Collected below are the net spin moment per atom and density of states near the Fermi level of 13 films with (11-20) faces, obtained from PBE calculations carried out with GPAW 26.7.0. For the structures themselves, a prior relaxation with PBEsol was used.

```
crystal	crystal structure	film	net moment per atom (μB)	DOS within 0.2 eV of the Fermi level (states/eV per atom)
Co3Pd2Pt(11-20)	–	8 Å, Pt at the surface	1.133	1.25
CoCuPt(11-20)	P3m1	4.0 Å	0.770	1.24
FeCo(11-20)	R-3m	8.7 Å	2.097	1.21
CoPd(11-20)	–	8 Å, Pd at the surface	1.119	1.14
FeNi(11-20)	WC type	7.4 Å	1.694	1.04
CoAg(11-20)	–	8 Å, Ag at the surface	0.836	1.03
Co2Cu3Ru(11-20)	–	7 Å, Ru at the surface	0.817	1.00
FePd(11-20)	R-3m	6.7 Å	1.647	0.98
CoCu(11-20)	R-3m	7.4 Å	0.815	0.97
Al2CoCu3(11-20)	R-3m	3.9 Å	0.222	0.81
CoCu2(11-20)	CdI2 type	6.2 Å	0.562	0.81
CrPtTe2(11-20)	P-3m1	8.4 Å	0.756	0.70
VC(11-20)	WC type	9.8 Å	0.054	0.70
```

No crystal in the table exceeds FeCo(11-20) in net spin moment per atom (2.097 μB), and none falls below VC(11-20) (0.054 μB). The table shows a general tendency for the density of states near the Fermi level to rise with the net spin moment per atom, even if individual crystals depart from it. The tendency is not without exceptions. Thus FePd(11-20) has a larger net spin moment per atom than CoCuPt(11-20) (1.647 μB against 0.770 μB), yet its density of states near the Fermi level is lower: 0.98 states/eV per atom compared with 1.24 states/eV per atom. The crystals CoCuPt(11-20) and CrPtTe2(11-20) have nearly the same net spin moment per atom (0.770 μB and 0.756 μB), yet they differ clearly in density of states near the Fermi level, with 1.24 states/eV per atom and 0.70 states/eV per atom. Of the crystals listed, 3 contain iron. Their mean net spin moment per atom is 1.813 μB, against 0.708 μB for the remainder.